Calculated volume per atom and maximum atomic spin moment of crystals that contain silver

We start with a table of 12 crystals that contain silver. Its columns show the volume per atom and maximum atomic spin moment, each calculated with VASP 6.6.1 at the PBE+U level.

| crystal | volume per atom (Å³) | max. spin moment of an atom (μB) |
|---|---|---|
| VCo2Ag3O6 (C2/m) | 11.7 | 1.82 |
| V9Ag3O16 (P-4m2) | 12.1 | 1.96 |
| Mn2Cu3AgF12 (Cmmm) | 12.9 | 4.51 |
| MnAg2O2F (P-3m1) | 12.9 | 4.11 |
| Na4Co3Ag2O6 (C2/c) | 13.4 | 2.63 |
| VAgS2O8 (C2/m) | 14.2 | 1.90 |
| KMn4Ag3F12 (Amm2) | 14.4 | 4.66 |
| Fe2Ag2B2O7 (Cc) | 14.7 | 4.22 |
| VMnAg2F7 (Imma) | 14.8 | 4.67 |
| MnAgF3 (R-3) | 15.5 | 4.67 |
| EuAg2O2 (I4_1/amd) | 17.3 | 6.72 |
| EuAg2Te2 (Pnma) | 29.0 | 6.75 |

Of the crystals in the table, EuAg2Te2 has the largest maximum atomic spin moment, at 6.75 μB, and VCo2Ag3O6 has the smallest, at 1.82 μB. In most cases, a crystal whose volume per atom is larger also has a larger maximum atomic spin moment. Compare VAgS2O8 with Mn2Cu3AgF12. Although VAgS2O8 has the larger volume per atom of the two (14.2 Å³ and 12.9 Å³), its maximum atomic spin moment of 1.90 μB is smaller than the 4.51 μB of Mn2Cu3AgF12. Compare VAgS2O8 with KMn4Ag3F12. Their volume per atom is almost identical, at 14.2 Å³ and 14.4 Å³, yet the maximum atomic spin moment is 1.90 μB for VAgS2O8 and 4.66 μB for KMn4Ag3F12. Averaged over the 4 crystals that contain vanadium, the maximum atomic spin moment is 2.59 μB, compared with 4.78 μB for the remaining crystals.